Each row holds one of 18 crystals that contain lanthanum, with its density and mean nearest-neighbour distance as calculated by PET-OMat-S in UPET 0.3.1.

```json
[
  {"crystal": "La5Pb3Cl", "structure": "P6_3/mcm", "density (g/cm³)": 7.8, "mean nearest-neighbour distance (Å)": 3.249},
  {"crystal": "LaLuO3", "structure": "P-6m2", "density (g/cm³)": 6.0, "mean nearest-neighbour distance (Å)": 2.298},
  {"crystal": "RbLaCl4", "structure": "R-3m", "density (g/cm³)": 3.1, "mean nearest-neighbour distance (Å)": 2.946},
  {"crystal": "LaIr2Si2", "structure": "I4/mmm", "density (g/cm³)": 10.8, "mean nearest-neighbour distance (Å)": 2.587},
  {"crystal": "La2AuPt3Sn4", "structure": "Amm2", "density (g/cm³)": 10.7, "mean nearest-neighbour distance (Å)": 2.842},
  {"crystal": "LaVZn2", "structure": "P4/mmm", "density (g/cm³)": 6.7, "mean nearest-neighbour distance (Å)": 2.808},
  {"crystal": "Ba2La2CuO6", "structure": "I4/mmm", "density (g/cm³)": 6.1, "mean nearest-neighbour distance (Å)": 2.256},
  {"crystal": "LaCeH4", "structure": "R-3m", "density (g/cm³)": 5.5, "mean nearest-neighbour distance (Å)": 2.384},
  {"crystal": "LaAl2BiO6", "structure": "P4/mmm", "density (g/cm³)": 7.5, "mean nearest-neighbour distance (Å)": 2.054},
  {"crystal": "LaPb2BiO6", "structure": "R-3", "density (g/cm³)": 8.3, "mean nearest-neighbour distance (Å)": 2.269},
  {"crystal": "La3Pt2", "structure": "R-3", "density (g/cm³)": 9.5, "mean nearest-neighbour distance (Å)": 2.996},
  {"crystal": "LaCeH6", "structure": "R-3m", "density (g/cm³)": 5.6, "mean nearest-neighbour distance (Å)": 2.359},
  {"crystal": "LaFe2Si2", "structure": "I4/mmm", "density (g/cm³)": 6.2, "mean nearest-neighbour distance (Å)": 2.467},
  {"crystal": "LiLaAg", "structure": "P-6m2", "density (g/cm³)": 5.7, "mean nearest-neighbour distance (Å)": 2.969},
  {"crystal": "LaZn5", "structure": "P6/mmm", "density (g/cm³)": 7.0, "mean nearest-neighbour distance (Å)": 2.746},
  {"crystal": "LaAl2Ga2", "structure": "P-3m1", "density (g/cm³)": 4.7, "mean nearest-neighbour distance (Å)": 2.704},
  {"crystal": "La5SbN4", "structure": "C2/m", "density (g/cm³)": 6.4, "mean nearest-neighbour distance (Å)": 2.555},
  {"crystal": "La3AlB", "structure": "Pm-3m", "density (g/cm³)": 5.1, "mean nearest-neighbour distance (Å)": 2.862}
]
```

The table's highest density belongs to LaIr2Si2 (10.8 g/cm³), its lowest to RbLaCl4 (3.1 g/cm³). The density varies without any clear dependence on the mean nearest-neighbour distance. La3Pt2 and LiLaAg have nearly the same mean nearest-neighbour distance (2.996 Å and 2.969 Å) but clearly different densities (9.5 g/cm³ and 5.7 g/cm³).